### Band gap, effective hole mass and mean nearest-neighbour distance for a set of crystals of four elements

Each row is one of 10 crystals of four elements. The columns give the band gap, effective hole mass and mean nearest-neighbour distance. These were calculated in VASP 6.6.1 with r2SCAN+D3(BJ).

```
crystal,band gap (eV),hole mass (mₑ),mean nearest-neighbour distance (Å)
LiLa4AuO8 (Cmmm),2.083,4.51,2.23
ZnCdH4O4 (P2/m),2.557,1.21,1.21
TeH4CN2 (P2_12_12),2.337,0.92,1.19
W3MoTeS7 (Cm),1.040,0.78,2.42
LiGeBS4 (I-4),2.982,0.66,2.04
AlB3P2N2 (P2_1/m),1.256,0.44,1.71
TaInSe2S2 (Pm),0.404,0.41,2.52
Al4Sb2AsP (P-42m),0.984,0.25,2.48
Ga2In4TeSe5 (Cm),0.731,0.24,2.58
Na2La2BiCl5 (I4/mmm),0.303,0.21,2.89
```

Crystals with a larger effective hole mass mostly have a larger band gap. The tendency does not hold for LiLa4AuO8 and LiGeBS4. The effective hole mass of LiLa4AuO8 is larger (4.51 mₑ, against 0.66 mₑ for LiGeBS4). Its band gap is smaller (2.083 eV, against 2.982 eV). The effective hole mass ranges from 0.21 mₑ for Na2La2BiCl5 to 4.51 mₑ for LiLa4AuO8.